## Crystals that contain indium: calculated minimum direct gaps

For 15 crystals that contain indium we calculated the minimum direct gaps with LDA, using PySCF. The results are collected in the table below. The structures used here were first relaxed with PBEsol. The tabulated values were then calculated on those fixed structures. Note for newcomers: the mean atomic mass column comes from the chemical formula, not from the calculations.

```
crystal             mean atomic mass (u)  minimum direct gap (eV)
Sc2InN3 (P-3m1)                       41                    2.012
AlIn3N4 (P-43m)                       53                    0.566
Al2InAs3 (P3m1)                       66                    0.686
Al2GaIn3P6 (P3m1)                     54                    0.678
AlIn4As3P2 (I-4m2)                    77                    0.237
Al2InAsP2 (P3m1)                      51                    1.483
InP (zinc blende)                     73                    0.414
AlGaIn2N4 (P3m1)                      48                    0.516
AlInP2 (P-4m2)                        51                    1.546
Al3InN4 (Pm-3m)                       31                    3.067
In2SeS (Pmn2_1)                       85                    1.206
Al2InSb3 (P3m1)                       89                    0.499
AlGa2InO6 (R3)                        38                    2.753
Al2GaInN4 (P-42m)                     37                    1.979
Al2InAs2P (I-4m2)                     58                    1.103
```

Of the crystals listed, Al3InN4 has the largest minimum direct gap (3.067 eV) and AlIn4As3P2 has the smallest minimum direct gap (0.237 eV). Sorting by mean atomic mass and by minimum direct gap gives broadly opposite orders, since crystals with a higher mean atomic mass tend to have a smaller minimum direct gap. When In2SeS and AlGaIn2N4 are compared, the tendency is reversed: In2SeS has the higher mean atomic mass, 85 u against 48 u, yet its minimum direct gap is larger, 1.206 eV against 0.516 eV.